We ran PBE calculations in SIESTA on 10 point defects in crystals that contain oxygen, and the table shows the resulting maximum atomic spin moment and maximum gap near the Fermi level.

```
crystal,crystal structure,defect,max. spin moment of an atom (μB),max. gap near the Fermi level (eV)
TaNbAl2O8,Cm,"N-doped, cell of 36 atoms",0.7,2.487
Ta2O5,Cmmm,2% N,0.7,1.095
ZrTi3O8,P2/m,"N-doped, cell of 24 atoms",0.6,1.025
MgZn2O3,P6_3mc,"N-doped, cell of 36 atoms",0.6,1.277
WO3,P4/ncc,8.33% N,0.5,0.254
MgI2O6,P2_1,4.17% F,0.5,1.304
CsNaH2O2,Pm,"Na vacancy, cell of 47 atoms",0.3,2.824
SiO2,C2,25% Al,0.2,5.681
ScAlO3,R3c,25% Pb,0.2,2.525
ScNbO4,Pmc2_1,"Zr-doped, cell of 24 atoms",0.2,2.920
```

Crystals with a larger maximum gap near the Fermi level mostly have a smaller maximum atomic spin moment, although the trend is not strict. N-doped TaNbAl2O8 and WO3 with 8.33% N break the pattern: N-doped TaNbAl2O8 has the larger maximum gap near the Fermi level of the two (2.487 eV versus 0.254 eV), and still its maximum atomic spin moment (0.7 μB) is larger than that of WO3 with 8.33% N (0.5 μB).